We calculated the formation energy, density and mean nearest-neighbour distance of 14 crystals that contain silicon with MACE-MPA-0. The runs were done in MACE. The table shows the results. The mean atomic mass is not a calculated result. It follows from the formula.

| crystal | formation energy (eV/atom) | density (g/cm³) | mean atomic mass (u) | mean nearest-neighbour distance (Å) |
|---|---|---|---|---|
| Pd2Ir2SiGe (P-6m2) | -0.183 | 13.6 | 116 | 2.532 |
| Pd8SiGe3 (P-6m2) | -0.447 | 10.0 | 91 | 2.579 |
| YCo4Si (P-6m2) | -0.366 | 7.1 | 59 | 2.454 |
| Ti3IrSi4 (Pm) | -0.633 | 6.5 | 56 | 2.458 |
| Co2NiSi2 (P3m1) | -0.392 | 6.5 | 47 | 2.286 |
| HgSiH2O4 (Pmc2_1) | -1.427 | 6.5 | 37 | 1.431 |
| PdRuSi4 (R-3m) | -0.266 | 5.6 | 53 | 2.460 |
| Zr2SiGeSe8 (Pmmm) | -0.577 | 5.0 | 76 | 2.559 |
| Co2NiSi6 (C2/c) | -0.469 | 4.9 | 38 | 2.323 |
| Si3Ge5Sn2 (C2) | 0.064 | 4.7 | 68 | 2.462 |
| Mg2SiO4 (Pbam) | -2.796 | 3.7 | 20 | 1.883 |
| Si2TeS3 (C2) | -0.456 | 2.9 | 47 | 2.218 |
| SiO2 (R32) | -2.950 | 2.0 | 20 | 1.630 |
| Li3Si (Cu3Au type) | -0.095 | 1.3 | 12 | 2.775 |

Crystals with a larger mean nearest-neighbour distance mostly have a higher formation energy. One exception is Zr2SiGeSe8. It has a larger mean nearest-neighbour distance than YCo4Si (2.559 Å against 2.454 Å), but a lower formation energy (-0.577 eV/atom against -0.366 eV/atom). The largest value of the mean nearest-neighbour distance is 2.775 Å, for Li3Si. The smallest is 1.431 Å, for HgSiH2O4.